The table lists the density of states near the Fermi level, Fermi velocity and lattice parameter a of 14 crystals with the Heusler structure, calculated with AM05 in SIESTA. Mean atomic masses are obtained from the formula and are not results of the calculations.

```
crystal	mean atomic mass (u)	DOS within 0.2 eV of the Fermi level (states/eV per atom)	mean Fermi velocity (×10⁵ m/s)	a (Å)
CuAu2Sn	144.05	0.3	9.540	6.54
CaCdAu2	136.61	0.4	9.595	6.86
HfInCu2	105.10	0.3	7.397	6.31
CuPd2Sn	98.77	0.4	9.286	6.23
LiGa2Pt	85.37	0.2	10.967	6.11
ZrInCu2	83.28	0.3	6.966	6.34
LiAg2Ge	73.83	0.2	10.465	6.32
LiPd2Ge	73.10	0.4	7.383	6.00
MnNi2Sn	72.76	0.6	4.364	5.98
MnInNi2	71.79	0.7	4.524	5.98
TiZn2Pd	71.26	0.5	3.164	6.05
Ti2NiMo	62.59	0.5	3.490	6.08
Ti2AlMo	54.67	0.7	3.208	6.29
MnCo2Si	50.22	0.3	4.901	5.56
```

CaCdAu2 has the largest lattice parameter a in the table, and MnCo2Si has the smallest lattice parameter a. A higher mean atomic mass is, in most cases, accompanied by a larger lattice parameter a. The trend does not hold for LiPd2Ge and Ti2AlMo. Although the mean atomic mass of LiPd2Ge is higher (73.10 u compared with 54.67 u), its lattice parameter a is smaller, at 6.00 Å against 6.29 Å. Averaged over the 3 crystals that contain manganese, the lattice parameter a is 5.84 Å, against 6.28 Å for the other crystals.